## Calcium-doped crystals: computed change in volume per atom, density of states near the Fermi level and distance to the site's neighbours

We look at 6 calcium-doped crystals in this table. The change in volume per atom, density of states near the Fermi level and distance to the site's neighbours were calculated with PBEsol, using the unnamed code.

```
crystal  crystal structure                      defect  change in volume (%)  DOS within 0.4 eV of the Fermi level (states/eV per atom)  mean distance to neighbours (Å)
BaPtSi3               I4mm  Ca-doped, cell of 25 atoms                  -1.8                                                      0.314                             3.29
Y3Ge5                P-62c  Ca-doped, cell of 32 atoms                   0.5                                                      0.340                             3.12
BaSi2               P6/mmm  Ca-doped, cell of 36 atoms                  -1.3                                                      0.534                             3.36
Co                     fcc  Ca-doped, cell of 27 atoms                   3.8                                                      1.072                             2.59
Mg2Sc6O              Fm-3m  Ca-doped, cell of 36 atoms                   1.9                                                      1.189                             3.26
Pd                     fcc  Ca-doped, cell of 27 atoms                   1.7                                                      1.560                             2.78
```

Compare the change in volume per atom with the distance to the site's neighbours. On the whole, a larger change in volume per atom comes with a smaller distance to the site's neighbours. The tendency does not always hold. For Ca-doped BaSi2 the change in volume per atom is -1.3 %, for Ca-doped BaPtSi3 it is -1.8 %. The distance to the site's neighbours of Ca-doped BaSi2 is 3.36 Å, which is larger than the 3.29 Å of Ca-doped BaPtSi3. Of all crystals here, Ca-doped Co has the largest change in volume per atom: 3.8 %. Ca-doped BaPtSi3 has the smallest change in volume per atom: -1.8 %.